Each row is one of 10 crystals of space group Cm. The columns give formation energy and mean nearest-neighbour distance. Every value was calculated with SevenNet-l3i5+D3(BJ), using SevenNet. The results do not establish that every crystal can be made. Some exist only on paper.

```
crystal      formation energy (eV/atom)  mean nearest-neighbour distance (Å)
Bi2Sb2Te5Se                       −0.21                                3.001
Al2GaIn3Sb6                       −0.05                                2.702
In4SbAs3                          −0.14                                2.665
Al4SbAs3                          −0.32                                2.492
Ga4SbAs3                          −0.23                                2.481
Ga7InSe8                          −0.54                                2.472
Ga6SeS5                           −0.70                                2.352
Sc3AlIn2N6                        −1.16                                2.168
Ta2O5                             −2.78                                1.948
Al2GaInN4                         −0.86                                1.928
```

Sorting by formation energy roughly sorts by mean nearest-neighbour distance too. The crystals with a higher formation energy mostly show a larger mean nearest-neighbour distance. Not every pair fits. For Al2GaIn3Sb6, the formation energy is −0.05 eV/atom, higher than the −0.21 eV/atom of Bi2Sb2Te5Se. Its mean nearest-neighbour distance of 2.702 Å is smaller than the 3.001 Å of Bi2Sb2Te5Se. Take Al4SbAs3 −0.32 eV/atom, Ga4SbAs3 −0.23 eV/atom, In4SbAs3 −0.14 eV/atom. Only one element differs, each a row further down the same group. The formation energy grows at every step. For formation energy, Al2GaIn3Sb6 leads with −0.05 eV/atom. Ta2O5 comes last with −2.78 eV/atom. Of the crystals listed, 5 contain antimony. On average, their formation energy is −0.19 eV/atom. For the others it is −1.21 eV/atom.